Calculations with LDA in SIESTA 5.4.2 were carried out for 11 crystals of space group I-42m that contain sulfur. The table lists the resulting lattice parameter c and density.

| crystal | c (Å) | density (g/cm³) |
|---|---|---|
| Cu2HgGeS4 | 10.37 | 5.702 |
| Cu2WS4 | 9.59 | 5.333 |
| MnAg2SnS4 | 11.50 | 4.937 |
| Cu2ZnSnS4 | 10.66 | 4.802 |
| MnCu2SnS4 | 10.51 | 4.678 |
| Cu3PS4 | 10.08 | 4.416 |
| Zn2AlAgS4 | 10.61 | 4.157 |
| Mg2GaAgS4 | 10.69 | 3.429 |
| Li2MnSnS4 | 11.10 | 3.203 |
| KMg2GaS4 | 8.28 | 2.705 |
| Li3PS4 | 9.81 | 2.020 |

The upper end of the density range was 5.702 g/cm³, for Cu2HgGeS4. The lower end was 2.020 g/cm³, for Li3PS4. No clear relation between the lattice parameter c and the density was found in this table. Averaged over the 5 crystals that contain copper, the density was 4.986 g/cm³. For the rest it was 3.409 g/cm³.

Densities obtained with LDA were expected to be slightly high, since the method usually gives slightly smaller volumes than measured. It was not determined here whether each crystal could actually be produced. Some existed only as calculated structures.